# A look at effective hole mass and band gap in crystals of three elements

None of the numbers below were measured. The effective hole mass and band gap of these 15 crystals of three elements were calculated with rev-vdW-DF2 in Quantum ESPRESSO. The mean atomic mass is simply worked out from the formula, not calculated like the other properties.

```
crystal           hole mass (mₑ)  band gap (eV)  mean atomic mass (u)
SnPb3I8 (P3m1)              1.26           1.94                   146
Ba3SnI8 (P3m1)              2.08           1.59                   129
ZrHf2Se6 (C2/m)             0.28           0.30                   102
Ge3I4Br2 (P-3m1)            1.39           1.14                    98
PbSnS2 (R3m)                0.36           0.73                    98
Ge3Te2Se (P3m1)             0.22           0.60                    92
BaGeBr4 (P4/nmm)            0.92           2.29                    88
Mo2Se3S (Imm2)              0.95           0.78                    77
Mo4Se5S3 (Pm)               0.94           0.77                    73
PbZrO3 (P4mm)               0.59           2.22                    69
GeSn3O4 (P2_1)              1.17           1.46                    62
WMo3S8 (Imm2)               0.76           0.86                    61
BaGeF4 (P4/nmm)             2.14           4.00                    48
MgIn2H8 (P-3m1)             1.15           2.96                    24
MoH3F3 (R3m)                1.48           2.33                    22
```

The band gap generally follows the effective hole mass. Crystals with a larger effective hole mass mostly show a larger band gap, even if not all of them do. Not every crystal fits. Ba3SnI8 has an effective hole mass of 2.08 mₑ and MgIn2H8 one of 1.15 mₑ, so the effective hole mass of Ba3SnI8 is larger. Yet the band gap of Ba3SnI8 is smaller: 1.59 eV against 2.96 eV. GeSn3O4 and MgIn2H8 have nearly the same effective hole mass, 1.17 mₑ and 1.15 mₑ, but clearly different band gaps: 1.46 eV against 2.96 eV.